Collected below are the mean nearest-neighbour distance and surface energy of 17 films with (0001) faces, obtained from EAM calculations carried out with LAMMPS.

| crystal | crystal structure | film | mean nearest-neighbour distance (Å) | surface energy (J/m²) |
|---|---|---|---|---|
| W4Mo(0001) | R-3m | 18.2 Å | 2.704 | 3.34 |
| ReW4(0001) | R-3m | 4.5 Å | 2.650 | 3.06 |
| W3Mo(0001) | R-3m | 3.7 Å | 2.647 | 2.88 |
| Co(0001) | hcp | 14.1 Å | 2.475 | 2.31 |
| Re(0001) | P6_3/mmc | 4.5 Å | 2.681 | 2.22 |
| Fe3Co2(0001) | R-3m | 4.1 Å | 2.365 | 2.19 |
| Fe3Ni2(0001) | R-3m | 12.1 Å | 2.414 | 1.86 |
| CoNi2(0001) | P-3m1 | 18.0 Å | 2.493 | 1.80 |
| Fe2Ni9Pt(0001) | P-3m1 | 12.4 Å | 2.478 | 1.71 |
| Zr(0001) | P6/mmm | 11.4 Å | 3.002 | 1.68 |
| ZrTi3(0001) | P6_3/mmc | 4.7 Å | 2.929 | 1.38 |
| Al3Ni2(0001) | P-3m1 | 14.7 Å | 2.431 | 1.36 |
| Ti(0001) | hcp | 13.9 Å | 2.916 | 1.28 |
| Cu(0001) | hcp | 16.6 Å | 2.538 | 1.22 |
| Al3Cu2(0001) | P-3m1 | 15.0 Å | 2.444 | 0.99 |
| Al(0001) | P6_3/mmc | 7.0 Å | 2.846 | 0.85 |
| MgAl2(0001) | CdI2 type | 21.5 Å | 2.918 | 0.62 |

No clear relation between surface energy and mean nearest-neighbour distance emerges from this table. The mean nearest-neighbour distance ranges from 2.365 Å for Fe3Co2(0001) to 3.002 Å for Zr(0001). Consider Fe2Ni9Pt(0001) and Zr(0001). Their surface energy is practically the same, 1.71 J/m² against 1.68 J/m², but their mean nearest-neighbour distance is not, at 2.478 Å against 3.002 Å.